For 17 crystals that contain copper, the densities of states near the Fermi level given below were calculated with PBE using FLEUR MaX-R8.1. The calculations use structures relaxed earlier with PBEsol. Mean atomic mass is fixed by the formula and needs no calculation.

```
crystal           structure  DOS within 0.2 eV of the Fermi level (states/eV per atom)  mean atomic mass (u)
ScZrCu2              P4/mmm                                                      1.094                    66
CuRh                   P3m1                                                      1.046                    83
CoCu              CsCl type                                                      0.829                    61
NiCuSn2                Pmma                                                      0.425                    90
ZrCuSi2              P4/nmm                                                      0.405                    53
Cu3Pd            Cu3Au type                                                      0.377                    74
GaCu3N                Pm-3m                                                      0.372                    55
Al3Ni2Cu               P4mm                                                      0.355                    44
KCuF3      cubic perovskite                                                      0.344                    32
CuSn              NiAs type                                                      0.327                    91
Al3CuPtIr              P4mm                                                      0.317                    89
ZnCu6Ge               P-6m2                                                      0.304                    65
Al2Cu3Pt3              R-3m                                                      0.300                   104
Al2Cu                  P2/m                                                      0.282                    39
CuAg2Sn               I-4m2                                                      0.262                    99
AlCu                 P4/nmm                                                      0.248                    45
CaAlCuSb2              P3m1                                                      0.100                    75
```

Here mean atomic mass gives no clear indication of density of states near the Fermi level. The mean atomic mass of ScZrCu2 (66 u) is close to that of ZnCu6Ge (65 u), while the density of states near the Fermi level is 1.094 states/eV per atom and 0.304 states/eV per atom respectively. The density of states near the Fermi level averages 0.267 states/eV per atom among the 6 crystals that contain aluminium and 0.526 states/eV per atom among the rest.